Here are 7 crystals of space group P-62m with their density, lattice parameter a and minimum optical phonon frequency, calculated with GFN1-xTB using tblite 0.8.0.

```
crystal	density (g/cm³)	a (Å)	min. optical phonon at Γ (cm⁻¹)
B6PN5	2.328	4.567	-231
ScB5P6	2.557	5.887	-338
InB5P6	2.832	5.944	-385
B6AsN5	2.969	4.617	-202
SiGe5	4.531	7.028	53
Ge5Sn	5.260	7.180	44
Ge5C	5.261	6.644	61
```

Of all the crystals here, Ge5C has the highest minimum optical phonon frequency (61 cm⁻¹) and InB5P6 the lowest (−385 cm⁻¹). Broadly speaking, a crystal with a higher minimum optical phonon frequency also has a higher density, but the pattern is not strict. Compare B6PN5 with InB5P6. The minimum optical phonon frequency of B6PN5 is higher (−231 cm⁻¹ against −385 cm⁻¹), and still its density of 2.328 g/cm³ is lower than that of InB5P6, which is 2.832 g/cm³. Averaged over the 3 crystals that contain germanium, the minimum optical phonon frequency comes to 53 cm⁻¹. For the rest it is −289 cm⁻¹.

If a phonon frequency in the table is negative, read it as imaginary. That means the structure isn't stable in the form shown.